Computed gap between filled and empty levels, change in volume per atom, distance to the site's neighbours and maximum atomic spin moment for a set of germanium-doped crystals that contain oxygen

The table below collects the gap between filled and empty levels, change in volume per atom, distance to the site's neighbours and maximum atomic spin moment for 6 germanium-doped crystals that contain oxygen. Every value comes from a PBEsol calculation carried out in VASP 6.6.1.

| crystal | crystal structure | defect | gap between filled and empty levels (eV) | change in volume (%) | mean distance to neighbours (Å) | max. spin moment of an atom (μB) |
|---|---|---|---|---|---|---|
| NiSb2O4 | P4_2/mbc | Ge-doped, cell of 28 atoms | 0.00 | −2.53 | 1.922 | 1.3 |
| LuAl3O6 | R3 | Ge-doped, cell of 40 atoms | 0.24 | 1.29 | 2.076 | 0.3 |
| AlBiO3 | R3c | Ge-doped, cell of 40 atoms | 0.48 | −0.42 | 2.221 | 0.3 |
| ScAlO3 | R32 | Ge-doped, cell of 40 atoms | 0.02 | 1.58 | 2.073 | 0.3 |
| LiNbO3 | R-3 | Ge-doped, cell of 40 atoms | 0.00 | −1.16 | 1.918 | 0.2 |
| Na3SbO4 | P-43n | Ge-doped, cell of 32 atoms | 0.00 | −1.41 | 1.774 | 0.2 |

In general, the distance to the site's neighbours follows the gap between filled and empty levels: where the gap between filled and empty levels is larger, the distance to the site's neighbours is usually larger too. Splitting the table into the 3 crystals that contain aluminium and all others gives mean gaps between filled and empty levels of 0.25 eV and 0.00 eV, respectively.